**Calculated mean nearest-neighbour distance, formation energy and density for crystals that contain carbon**

The numbers in this table are calculated, not measured: mean nearest-neighbour distance, formation energy and density for 12 crystals that contain carbon, from r2SCAN runs in VASP 6.6.1. For the mean atomic mass, the formula is all we need, so it isn't a result of the calculations.

```
crystal	structure	mean nearest-neighbour distance (Å)	formation energy (eV/atom)	mean atomic mass (u)	density (g/cm³)
Ti3CN2	Immm	2.124	-1.70	30.60	5.22
Ti3CN2	C2/m	2.118	-1.70	30.60	5.22
Ti2NbSiC4	P3m1	1.990	-0.23	33.10	4.34
SiGe7Sn2C10	C2	1.983	0.37	44.70	5.92
Nb3V2CN4	Amm2	2.158	-1.10	44.86	7.38
Mo3B2C	Amm2	1.905	-0.07	53.58	8.10
Ca3Zr3In2C2	P-4m2	2.536	-0.40	64.76	4.99
NbWMo2Si2C2	P3m1	2.300	-0.12	68.60	8.85
Ta2MoC3	C2/m	2.198	-0.45	82.31	12.52
La3Zr3In2C2	P-4m2	2.587	-0.44	94.41	6.70
Hf5P4C	I4/m	2.429	-1.28	102.84	10.14
Hf4CN2	Cmme	2.235	-1.47	107.71	13.28
```

Roughly speaking, mean nearest-neighbour distance follows mean atomic mass: a higher mean atomic mass mostly goes with a larger mean nearest-neighbour distance. Mo3B2C and Ti3CN2 (Immm) don't fit this. The mean atomic mass of Mo3B2C is higher (53.58 u vs. 30.60 u), but its mean nearest-neighbour distance of 1.905 Å is smaller than the 2.124 Å of Ti3CN2 (Immm). Of all crystals in the table, La3Zr3In2C2 has the largest mean nearest-neighbour distance (2.587 Å) and Mo3B2C the smallest mean nearest-neighbour distance (1.905 Å).

Whether all of these crystals can be made is not something these calculations tell us, and some of them exist only on paper.